# Maximum shift of a host atom and density of states near the Fermi level in hydrogen interstitials, calculated values

We tabulate the maximum shift of a host atom and density of states near the Fermi level for 7 hydrogen interstitials. Every entry was calculated. The method is PBE, and the program is CP2K.

| crystal | crystal structure | defect | max. shift of a host atom (Å) | DOS within 0.4 eV of the Fermi level (states/eV per atom) |
|---|---|---|---|---|
| NiSbTe4 | P2/m | H interstitial, cell of 25 atoms | 0.6 | 0.6 |
| KTiO3 | P4mm | H interstitial, cell of 31 atoms | 0.4 | 0.4 |
| Li3Pb | Fm-3m | H interstitial, cell of 33 atoms | 0.2 | 0.3 |
| ReWO6 | P4/mmm | H interstitial, cell of 33 atoms | 0.1 | 0.2 |
| LaSb2As3 | P-6m2 | H interstitial, cell of 25 atoms | 0.1 | 0.4 |
| HfB2 | P6/mmm | H interstitial, +1.6% biaxial strain in the (0001) plane, cell of 25 atoms | 0.1 | 0.1 |
| Ru | fcc | H interstitial, cell of 28 atoms | 0.0 | 1.0 |

The maximum shift of a host atom ranges from 0.0 Å to 0.6 Å. The low end is the H interstitial in Ru. The high end is the H interstitial in NiSbTe4. The density of states near the Fermi level does not follow the maximum shift of a host atom in any clear way here.